# Defect formation energy, maximum shift of a host atom and outward shift of the neighbours in a set of point defects in crystals that contain gallium

For 11 point defects in crystals that contain gallium we calculated the defect formation energy, maximum shift of a host atom and outward shift of the neighbours with PBE+D3(BJ), using VASP, and the results are collected in the following table.

| crystal | crystal structure | defect | defect formation energy (eV) | max. shift of a host atom (Å) | mean outward shift of neighbours (Å) |
|---|---|---|---|---|---|
| Ga3InSe4 | P3m1 | Ga vacancy (site 1 of 3), −1% biaxial strain in the (0001) plane, cell of 31 atoms | 2.47 | 0.823 | -0.46 |
| GaInSeS | P-3m1 | Ga vacancy, cell of 31 atoms | 2.44 | 1.207 | -0.51 |
| Ga3InTe2Se2 | P3m1 | In-on-Te antisite (next to 3 Ga), cell of 32 atoms | 1.85 | 0.198 | -0.20 |
| GaIn3TeSe3 | P3m1 | Se vacancy (site 1 of 3), cell of 31 atoms | 2.35 | 0.274 | -0.27 |
| Ga3InTe4 | P3m1 | Ga vacancy (site 2 of 3), cell of 31 atoms | 1.79 | 1.231 | -0.51 |
| Ga2In2Se3S | P3m1 | S vacancy, cell of 31 atoms | 3.38 | 0.078 | -0.07 |
| Ga4Se3S | P3m1 | Ga-on-S antisite, −2.4% biaxial strain in the (0001) plane, cell of 32 atoms | 3.29 | 0.136 | -0.03 |
| GaIn3Se3S | P3m1 | S vacancy, cell of 31 atoms | 2.79 | 0.232 | -0.23 |
| GaIn3Se2S2 | P3m1 | S-on-Se antisite (site 2 of 2), cell of 32 atoms | -0.29 | 0.025 | -0.02 |
| GaIn5Te2Se4 | P3m1 | Ga-on-Te antisite (site 2 of 2), cell of 36 atoms | 1.83 | 0.598 | -0.40 |
| GaBPN | P-6m2 | P-on-B antisite, cell of 36 atoms | 1.02 | 0.339 | 0.04 |

As a rule of thumb for this table, the outward shift of the neighbours is smaller in crystals whose maximum shift of a host atom is larger. The P-on-B antisite in GaBPN and the In-on-Te antisite in Ga3InTe2Se2 go against this. Although the P-on-B antisite in GaBPN has the larger maximum shift of a host atom of the two, 0.339 Å against 0.198 Å, its outward shift of the neighbours is larger, 0.04 Å against -0.20 Å.